**A survey of films with (100) faces: computed surface energy, electron affinity and minimum direct gap**

Calculations with GPAW 26.7.0 at the r2SCAN level supply the surface energy, electron affinity and minimum direct gap of the 13 films with (100) faces assembled in the table.

```
crystal          crystal structure    film  surface energy (J/m²)  electron affinity (eV)  minimum direct gap (eV)
Al2InSbAs2(100)               Imm2   6.3 Å                    0.7                    4.77                      0.7
B3P2N(100)                    Imm2   7.5 Å                    1.2                    4.60                      1.5
SiGeO4(100)                   Cmmm   6.1 Å                    1.1                    4.48                      4.1
In5Sb3P2(100)                 Imm2   6.6 Å                    0.5                    4.43                      0.8
TlS(100)                    I4/mcm   7.7 Å                    0.2                    4.36                      1.8
Al2GaSb2As(100)               Imm2  10.7 Å                    0.6                    4.20                      1.3
Ag3PSe4(100)                Pmn2_1   3.9 Å                    0.4                    4.01                      1.6
Al2GaSbAs2(100)              I-4m2   4.2 Å                    0.6                    3.79                      1.5
Mg2SeS(100)                   Pmmn   9.4 Å                    0.9                    3.39                      1.7
YSc2In3N6(100)                C2/m  20.9 Å                    1.3                    2.65                      2.2
SiO2(100)                 I4_1/amd   5.3 Å                    1.4                    2.16                      5.2
Al2O3(100)                    C2/m  11.5 Å                    0.8                    1.90                      5.5
BaClF(100)                  P4/nmm   6.5 Å                    0.5                    0.72                      5.3
```

The minimum direct gap spans the range from 0.7 eV for Al2InSbAs2(100) to 5.5 eV for Al2O3(100). Taken together, the entries show the electron affinity falling as the minimum direct gap grows in most cases, so that a larger minimum direct gap mostly goes with a smaller electron affinity. One departure from the trend concerns SiGeO4(100) and Al2GaSbAs2(100). Although the minimum direct gap of SiGeO4(100) is larger, at 4.1 eV compared with 1.5 eV, its electron affinity is larger, 4.48 eV against 3.79 eV. A mean minimum direct gap of 4.9 eV is found for the 3 crystals that contain oxygen, whereas the others reach an average of 1.8 eV.